## Computed volume per atom, effective hole mass and maximum zone-centre phonon frequency without LO shift for crystals that contain molybdenum

For 8 crystals that contain molybdenum, the table lists the volume per atom, effective hole mass and maximum zone-centre phonon frequency without LO shift as computed with GFN1-xTB. I ran all calculations in tblite.

| crystal | structure | volume per atom (Å³) | hole mass (mₑ) | max. phonon at Γ, no LO shift (cm⁻¹) |
|---|---|---|---|---|
| WMoSe4 | Pmmn | 19.33 | 1.091 | 305 |
| W2Mo2TeS7 | P3m1 | 17.40 | 0.732 | 448 |
| W2Mo2SeS7 | P3m1 | 17.49 | 0.796 | 448 |
| WMoSe3S | Cm | 18.58 | 0.936 | 381 |
| WMoSe4 | P-6m2 | 19.35 | 0.675 | 305 |
| WMo4S10 | Cm | 17.49 | 0.886 | 418 |
| W2Mo2SeS7 | Cm | 17.53 | 0.769 | 433 |
| W3MoS8 | P-6m2 | 17.14 | 0.703 | 450 |

- I observe a tendency for the volume per atom to decrease as the maximum zone-centre phonon frequency without LO shift increases, with some exceptions.
- An exception is found for W2Mo2SeS7 (Cm) and WMo4S10: the maximum zone-centre phonon frequency without LO shift of W2Mo2SeS7 (Cm) is higher (433 cm⁻¹ against 418 cm⁻¹), yet its volume per atom is larger (17.53 Å³ against 17.49 Å³).
- Averaged over the 5 crystals that contain selenium, the maximum zone-centre phonon frequency without LO shift is 374 cm⁻¹. The remaining crystals average 439 cm⁻¹.